Below are 9 crystals that contain germanium with their minimum direct gaps. The values were calculated with MS2, using GPAW. The crystal structures had been relaxed with PBE before these calculations. The mean atomic mass column comes from the formula, not from the calculations.

| crystal | structure | minimum direct gap (eV) | mean atomic mass (u) |
|---|---|---|---|
| SiGe | P-3m1 | 0.5 | 50.4 |
| RbGeIBr2 | P4/mmm | 0.5 | 89.0 |
| ZrSi5Ge6 | P3m1 | 0.7 | 55.6 |
| SiGe | R-3m | 0.9 | 50.4 |
| GeO2 | rutile | 1.5 | 34.9 |
| SiGeO4 | I4_1md | 3.0 | 27.5 |
| GeO2 | P3_221 | 3.7 | 34.9 |
| ZrHfGe2O8 | I-4 | 4.4 | 45.2 |
| Cs2GeF6 | Fm-3m | 6.5 | 50.3 |

The 4 crystals that contain silicon have a mean minimum direct gap of 1.3 eV. For the others the mean is 3.3 eV. On the whole, the mean atomic mass is lower where the minimum direct gap is larger. Cs2GeF6 and SiGeO4 go against this. The minimum direct gap of Cs2GeF6 is larger (6.5 eV against 3.0 eV), but its mean atomic mass is higher (50.3 u against 27.5 u).